Each of the 15 crystals that contain aluminium below is given with its volume per atom and minimum direct gap. These were calculated with PBE+D3(BJ) in VASP 6.6.1.

```
crystal	structure	volume per atom (Å³)	minimum direct gap (eV)
AlCuTe2	I-42d	26.942	1.2
Al2InAs3	I-4m2	24.532	1.1
AlCuBr4	Cmmm	24.529	0.5
NbAlAs2Br2	Pm	23.660	0.6
AlPS4	I222	23.587	2.6
AlAuCl4	C2/m	23.120	1.8
Al2AsP	R3m	21.464	2.2
Al5AsP4	I-4	20.708	1.9
GaAlP2	R3m	20.220	1.9
Ga3AlN4	P-6m2	15.289	1.8
Al3GaB4N8	Pmm2	10.737	2.2
MgAl2SiO6	P-3m1	10.164	1.4
AlB6N7	Fmm2	9.422	3.7
AlN	rock salt	8.200	5.8
AlHO2	Pnma	7.378	5.9
```

The minimum direct gap is largest for AlHO2 (5.9 eV) and smallest for AlCuBr4 (0.5 eV). The minimum direct gap and the volume per atom tend to run opposite. A larger minimum direct gap usually comes with a smaller volume per atom. Not every pair fits. For AlPS4 the minimum direct gap is 2.6 eV, for MgAl2SiO6 it is 1.4 eV, so AlPS4 has the larger minimum direct gap. Its volume per atom, 23.587 Å³, is still larger than that of MgAl2SiO6, 10.164 Å³. Of these crystals, 4 contain nitrogen. Their mean minimum direct gap is 3.4 eV, against 1.9 eV for the others.